Computed change in volume per atom and distance to the site's neighbours across point defects in crystals that contain gallium

Using GPAW with WC, we obtained the change in volume per atom and distance to the site's neighbours of 9 point defects in crystals that contain gallium, listed below.

```
crystal     crystal structure                                                               defect  change in volume (%)  mean distance to neighbours (Å)
Al5GaAs3P3               P3m1                                                              8.33% S                  -0.8                           2.4399
GaCuTe2                 I-42d                                                               25% Ge                   1.5                           2.7479
Ga4As3P                    Pm                                                             16.7% Ge                   0.1                           2.4340
Ga3In3As5P               Pmm2                                           Sn-doped, cell of 24 atoms                   1.2                           2.6094
GaAs              zinc blende                                           Si-doped, cell of 32 atoms                   0.4                           2.4106
GaP               zinc blende                                           Sn-doped, cell of 32 atoms                   1.8                           2.5251
Ga2InAs2P                P3m1                                                             12.5% Se                   1.1                           2.6479
GaN               zinc blende                                           Si-doped, cell of 32 atoms                  -0.5                           1.7912
Ga3AlAs4                P-42m  Ge-doped, −1.2% biaxial strain in the (001) plane, cell of 32 atoms                   0.7                           2.4978
```

The distance to the site's neighbours ranges from 1.7912 Å for Si-doped GaN to 2.7479 Å for GaCuTe2 with 25% Ge. As a general tendency, the distance to the site's neighbours is larger in crystals whose change in volume per atom is larger. The trend does not hold for Si-doped GaAs and Al5GaAs3P3 with 8.33% S. Although Si-doped GaAs has the larger change in volume per atom (0.4 % versus -0.8 %), its distance to the site's neighbours of 2.4106 Å is smaller than the 2.4399 Å of Al5GaAs3P3 with 8.33% S. Likewise, Sn-doped GaP combines a larger change in volume per atom than Ga2InAs2P with 12.5% Se (1.8 % compared with 1.1 %) with a distance to the site's neighbours that is smaller (2.5251 Å compared with 2.6479 Å).